The table below lists the outward shift of the neighbours, maximum gap near the Fermi level and defect formation energy of 9 point defects in crystals that contain oxygen, all of which I calculated with PBEsol in the unnamed plane-wave code.

<table>
<tr><th>crystal</th><th>crystal structure</th><th>defect</th><th>mean outward shift of neighbours (Å)</th><th>max. gap near the Fermi level (eV)</th><th>defect formation energy (eV)</th></tr>
<tr><td>Zn3Al2SnO8</td><td>Cm</td><td>O vacancy (site 8 of 8), cell of 27 atoms</td><td>-0.111</td><td>1.35</td><td>4.12</td></tr>
<tr><td>AlGaO3</td><td>R32</td><td>O vacancy (site 1 of 2), cell of 39 atoms</td><td>-0.097</td><td>3.25</td><td>5.01</td></tr>
<tr><td>Ba2ZrSnO6</td><td>Fm-3m</td><td>Sn-on-Zr antisite, cell of 40 atoms</td><td>-0.013</td><td>2.94</td><td>5.60</td></tr>
<tr><td>Y2ScAlO6</td><td>R3</td><td>O vacancy (next to 1 Al, 1 Sc and 2 Y), cell of 39 atoms</td><td>0.008</td><td>2.78</td><td>6.62</td></tr>
<tr><td>ScFeO3</td><td>R32</td><td>O vacancy (next to 2 Fe and 2 Sc), cell of 39 atoms</td><td>0.075</td><td>0.61</td><td>4.39</td></tr>
<tr><td>Y2Zr2O7</td><td>Fd-3m</td><td>Zr vacancy, cell of 43 atoms</td><td>0.129</td><td>2.29</td><td>16.00</td></tr>
<tr><td>AlGaCu2O4</td><td>C2/m</td><td>Al vacancy, +2.4% biaxial strain in the (10-10) plane, cell of 31 atoms</td><td>0.176</td><td>0.76</td><td>9.51</td></tr>
<tr><td>LiBiO3</td><td>R-3</td><td>Bi vacancy, cell of 39 atoms</td><td>0.315</td><td>0.58</td><td>10.13</td></tr>
<tr><td>BaAg2O2</td><td>I4_1/amd</td><td>Ba vacancy, cell of 29 atoms</td><td>0.458</td><td>1.81</td><td>6.22</td></tr>
</table>

No crystal here exceeds the outward shift of the neighbours of the Ba vacancy in BaAg2O2, which is 0.458 Å, and none falls below that of the O vacancy in Zn3Al2SnO8, which is -0.111 Å. A higher defect formation energy mostly goes with a larger outward shift of the neighbours in this table. The tendency does not hold for the Zr vacancy in Y2Zr2O7 and the Ba vacancy in BaAg2O2: with 16.00 eV the defect formation energy of the Zr vacancy in Y2Zr2O7 is higher than the 6.22 eV of the Ba vacancy in BaAg2O2, while the outward shift of the neighbours of the Zr vacancy in Y2Zr2O7, 0.129 Å, is smaller than that of the Ba vacancy in BaAg2O2, 0.458 Å. Each defect is neutral, and its energy is given for exchange of atoms with the pure elements.